Calculated electron affinity, minimum direct gap and mean nearest-neighbour distance are given here for 9 sheets that contain iodine. The method is r2SCAN+D3(BJ), and the program is VASP 6.6.1.

```
crystal          form  electron affinity (eV)  minimum direct gap (eV)  mean nearest-neighbour distance (Å)
SbAsI6   single layer                     3.9                     2.35                                2.897
LaI3     single layer                     3.6                     3.59                                3.176
Mg3ICl5  single layer                     1.7                     5.86                                2.539
HgI2         2 layers                     4.5                     1.84                                2.828
BiI3         2 layers                     3.9                     2.85                                3.089
PbI2         4 layers                     3.8                     2.71                                3.242
MgZnI4       2 layers                     4.1                     2.72                                2.866
NbI2O    single layer                     4.3                     1.22                                2.334
BiIO         3 layers                     4.7                     2.24                                2.686
```

The minimum direct gap and the electron affinity tend to move in opposite directions in this table. The tendency fails for BiIO and NbI2O. The minimum direct gap is 2.24 eV for BiIO and 1.22 eV for NbI2O. The electron affinity is 4.7 eV for BiIO and 4.3 eV for NbI2O, so that of BiIO is larger. The minimum direct gap ranges from 1.22 eV for NbI2O to 5.86 eV for Mg3ICl5.